## A table of Poisson's ratio, mean nearest-neighbour distance and transverse speed of sound for crystals of space group Pm

The table below lists the Poisson's ratio, mean nearest-neighbour distance and transverse speed of sound of 6 crystals of space group Pm, calculated with MACE-MPA-0 in MACE.

| crystal | Poisson's ratio | mean nearest-neighbour distance (Å) | transverse speed of sound (km/s) |
|---|---|---|---|
| Pt4Si3Ge | 0.350 | 2.4396 | 2.2 |
| TiNiPt2Si4 | 0.337 | 2.4262 | 2.6 |
| HfNb2NiSi4 | 0.326 | 2.4362 | 3.1 |
| Pd4Si3Ge | 0.319 | 2.4716 | 2.6 |
| Ni4Si3Ge | 0.305 | 2.2983 | 3.3 |
| Zr2Si3GeN8 | 0.289 | 1.8113 | 3.6 |

Zr2Si3GeN8 has the highest transverse speed of sound, 3.6 km/s, and Pt4Si3Ge the lowest, 2.2 km/s. In most cases a crystal with a higher Poisson's ratio than another has a lower transverse speed of sound.

Not every pair follows this. For HfNb2NiSi4 and Pd4Si3Ge the Poisson's ratio is 0.326 and 0.319, and the transverse speed of sound is 3.1 km/s and 2.6 km/s, so HfNb2NiSi4 has the higher Poisson's ratio but the higher transverse speed of sound. A series in which one element moves down its group shows the transverse speed of sound decreasing at every step: Ni4Si3Ge 3.3 km/s, Pd4Si3Ge 2.6 km/s, Pt4Si3Ge 2.2 km/s.